### Crystals of space group P-6m2: maximum zone-centre phonon frequency without LO shift, density of states near the Fermi level and formation energy

Calculations with rVV10 in the unnamed plane-wave code give the maximum zone-centre phonon frequency without LO shift, density of states near the Fermi level and formation energy of the 6 crystals of space group P-6m2 shown in the table.

```
crystal  max. phonon at Γ, no LO shift (cm⁻¹)  DOS within 0.2 eV of the Fermi level (states/eV per atom)  formation energy (eV/atom)
TaMoS4                                  425.5                                                      0.427                     -1.0470
TaWS4                                   397.6                                                      0.409                     -1.0121
TaWSe4                                  277.8                                                      0.450                     -0.5848
NbSbS4                                  356.4                                                      0.725                     -0.5386
TaWTe4                                  220.5                                                      0.541                     -0.0986
HgSnSe2                                 172.0                                                      0.232                     -0.0801
```

In most cases the formation energy is lower where the maximum zone-centre phonon frequency without LO shift is higher. NbSbS4 departs from this: its maximum zone-centre phonon frequency without LO shift is higher than that of TaWSe4 (356.4 cm⁻¹ against 277.8 cm⁻¹), yet its formation energy is higher (-0.5386 eV/atom against -0.5848 eV/atom).